# Calculated ionisation energy, electron affinity and band gap for films with (110) faces

The table lists ionisation energy, electron affinity and band gap for 14 films with (110) faces, all calculated with SCAN in VASP 6.6.1. Geometries: taken from a prior relaxation with r2SCAN.

| crystal | crystal structure | film | ionisation energy (eV) | electron affinity (eV) | band gap (eV) |
|---|---|---|---|---|---|
| TiO2(110) | rutile | 9.8 Å | 7.747 | 6.04 | 1.7 |
| Mg2C(110) | antifluorite | 11.5 Å | 4.096 | 3.38 | 0.7 |
| Si3Ge(110) | Pmma | 4.1 Å, H-capped | 5.935 | 3.03 | 2.9 |
| GeO2(110) | I-42d | 7.2 Å | 8.438 | 5.60 | 2.8 |
| ZnSnAs2(110) | I-42d | 4.1 Å | 5.286 | 4.27 | 1.0 |
| SrCl2(110) | fluorite | 12.2 Å | 6.439 | 1.18 | 5.3 |
| Cd2Sn3O8(110) | C2/m | 10.9 Å | 7.002 | 5.56 | 1.4 |
| SiC(110) | zinc blende | 6.2 Å, H-capped | 5.345 | 2.49 | 2.9 |
| Si2N2O(110) | Cmc2_1 | 18.9 Å | 6.947 | 2.67 | 4.3 |
| SiO2(110) | C222_1 | 4.4 Å | 8.778 | 2.44 | 6.3 |
| ScInN2(110) | P4/mmm | 9.1 Å | 3.915 | 3.67 | 0.2 |
| AlSb(110) | zinc blende | 13.2 Å | 5.044 | 4.15 | 0.9 |
| CsCl(110) | CsCl type | 14.1 Å | 5.690 | 0.55 | 5.1 |
| NbN(110) | I4_1md | 7.1 Å | 2.791 | 2.60 | 0.2 |

Split by whether they contain silicon: 4 crystals do, with a mean band gap of 4.1 eV, and the rest average 1.9 eV. On the whole, crystals with a larger band gap also have a higher ionisation energy, though not without exception. The trend fails for CsCl(110) and TiO2(110). Although the band gap of CsCl(110) is larger (5.1 eV, against 1.7 eV), its ionisation energy is lower, at 5.690 eV against 7.747 eV.